Tabulated electron mean free path at 300 K and density of crystals that contain tantalum

For 11 crystals that contain tantalum, the electron mean free path at 300 K and density were calculated with PBEsol in the unnamed code. The values are collected in the following table.

```
crystal   structure  electron mean free path at 300 K (nm)  density (g/cm³)
TiTaNbC3       Imm2                                   5.92             9.31
TaWSi4         Cmmm                                  15.62             9.53
TiTaC2         R-3m                                   7.07            10.05
TaMoCO         P3m1                                   1.89            11.83
TaMoN2         Imm2                                   5.64            12.33
TaWMo2N4       Pmm2                                   3.18            12.56
Ta3Sb         Pm-3n                                   6.35            15.35
Ta5V           Cmmm                                   2.68            15.60
Ti2TaW5      I4/mmm                                   5.67            15.74
Ta5W           Cmmm                                   4.55            17.44
TaW7          P-4m2                                  10.62            18.87
```

The electron mean free path at 300 K and the density show no clear relation in this table. The 3 crystals that contain molybdenum have a mean electron mean free path at 300 K of 3.57 nm, while the others average 7.31 nm. With 15.62 nm, the electron mean free path at 300 K of TaWSi4 is the longest in the table. That of TaMoCO, 1.89 nm, is the shortest.